For 15 crystals that contain carbon, the density and volume per atom were computed with PBEsol using Quantum ESPRESSO 7.5, and the results are collected in the following table. Mean atomic masses were derived from the formulas and are not outputs of the calculations.

| crystal | density (g/cm³) | mean atomic mass (u) | volume per atom (Å³) |
|---|---|---|---|
| CsC8 (P6/mmm) | 3.04 | 25.4 | 13.92 |
| RbBC7 (Amm2) | 2.43 | 20.0 | 13.69 |
| Si5Ge2C3 (R3m) | 3.96 | 32.2 | 13.48 |
| Hf2Nb2C3 (I4/mmm) | 10.50 | 82.7 | 13.08 |
| Ti5Al2C3 (R-3m) | 4.24 | 32.9 | 12.89 |
| WC (zinc blende) | 12.84 | 97.9 | 12.66 |
| Cu6SeC (P-6m2) | 7.94 | 59.0 | 12.35 |
| W2C (P-31m) | 17.04 | 126.6 | 12.33 |
| SiC (I2_12_12_1) | 3.07 | 20.0 | 10.84 |
| Ta2NbCN2 (P-6m2) | 12.65 | 82.5 | 10.82 |
| TaWCN (P-6m2) | 15.40 | 97.7 | 10.54 |
| TiNbCN (P4/mmm) | 6.80 | 41.7 | 10.19 |
| VMoC2 (R-3m) | 7.50 | 42.7 | 9.46 |
| BC2O (Pmm2) | 2.24 | 12.7 | 9.43 |
| NiCN2 (Cmcm) | 4.46 | 24.7 | 9.18 |

The densities range from 2.24 g/cm³ for BC2O to 17.04 g/cm³ for W2C. When the crystals are compared in pairs, the one with the higher mean atomic mass usually also has the higher density. This does not hold for Si5Ge2C3 compared with NiCN2. With a higher mean atomic mass, 32.2 u versus 24.7 u, Si5Ge2C3 nonetheless has a lower density, 3.96 g/cm³ versus 4.46 g/cm³. The lower density of Si5Ge2C3 compared with NiCN2 is explained by its volume per atom of 13.48 Å³, against 9.18 Å³, which outweighs its heavier atoms.